The table lists the transverse speed of sound, volume per atom, longitudinal speed of sound and Poisson's ratio of 15 crystals of four elements, calculated with MACE-MPA-0 in MACE 0.3.16.

| crystal | structure | transverse speed of sound (km/s) | volume per atom (Å³) | longitudinal speed of sound (km/s) | Poisson's ratio |
|---|---|---|---|---|---|
| Cd4Te2SeS | Pm | 1.61 | 32.118 | 3.274 | 0.3406 |
| Fe3NiPt3Ir | P2/m | 2.59 | 13.910 | 4.891 | 0.3060 |
| Sr3Ta2NbO9 | P-3m1 | 3.23 | 13.469 | 6.239 | 0.3163 |
| Co2Ni2SiGe3 | P1 | 2.98 | 13.107 | 5.619 | 0.3038 |
| Hf2ZnHgO6 | R3 | 1.78 | 12.995 | 3.732 | 0.3527 |
| Hf4NbAlC6 | C2 | 3.90 | 12.066 | 6.682 | 0.2424 |
| KLi3Nb4O12 | R3 | 2.79 | 12.036 | 5.328 | 0.3103 |
| MnSiCO | Cm | 2.92 | 11.902 | 7.381 | 0.4070 |
| MnCo4Ni2Pt | I4/mmm | 3.18 | 11.881 | 5.633 | 0.2667 |
| Ta2NbCN2 | Amm2 | 2.80 | 11.568 | 5.868 | 0.3529 |
| LuNbSi2O8 | I-4m2 | 3.98 | 11.170 | 7.515 | 0.3057 |
| ZrTaNb4N6 | P3m1 | 4.24 | 11.127 | 8.096 | 0.3116 |
| ZrHfTi2N4 | C2/m | 4.05 | 10.796 | 7.279 | 0.2762 |
| Li3Al2GaO6 | Cm | 3.75 | 10.708 | 6.797 | 0.2807 |
| SiGe2SnO8 | C2/c | 4.68 | 9.937 | 8.096 | 0.2497 |

There is a general tendency for the transverse speed of sound to increase with the longitudinal speed of sound. MnSiCO and Sr3Ta2NbO9 go against this: MnSiCO has the higher longitudinal speed of sound (7.381 km/s against 6.239 km/s), yet its transverse speed of sound is lower (2.92 km/s against 3.23 km/s). The tendency also fails for Ta2NbCN2 and Co2Ni2SiGe3. Although Ta2NbCN2 has the higher longitudinal speed of sound of the two (5.868 km/s, against 5.619 km/s for Co2Ni2SiGe3), its transverse speed of sound is lower: 2.80 km/s as opposed to 2.98 km/s.